Lattice parameter c, formation energy and volume per atom of crystals of space group Pbam that contain palladium

For this exercise I calculated the lattice parameter c, formation energy and volume per atom of 6 crystals of space group Pbam that contain palladium with PBE+U, running VASP, and collected the results in the table below. The formula alone fixes the mean atomic mass, so this column does not depend on the calculations.

```
crystal       c (Å)  formation energy (eV/atom)  mean atomic mass (u)  volume per atom (Å³)
Mn2PdO4       3.077                      -1.560                    40                  11.2
Gd2Tm3Pd2Rh4  3.587                      -0.785                   131                  20.3
GdLu4In4Pd2   3.587                      -0.687                   139                  23.8
Gd5In4Pd2     3.725                      -0.655                   133                  25.4
Gd3Pd4Bi8     4.222                      -0.543                   171                  26.5
Gd2Pd3Pb2     4.522                      -0.534                   150                  22.9
```

As a rule, where the formation energy is higher, the lattice parameter c is larger too. The lattice parameter c ranges from 3.077 Å for Mn2PdO4 up to 4.522 Å for Gd2Pd3Pb2.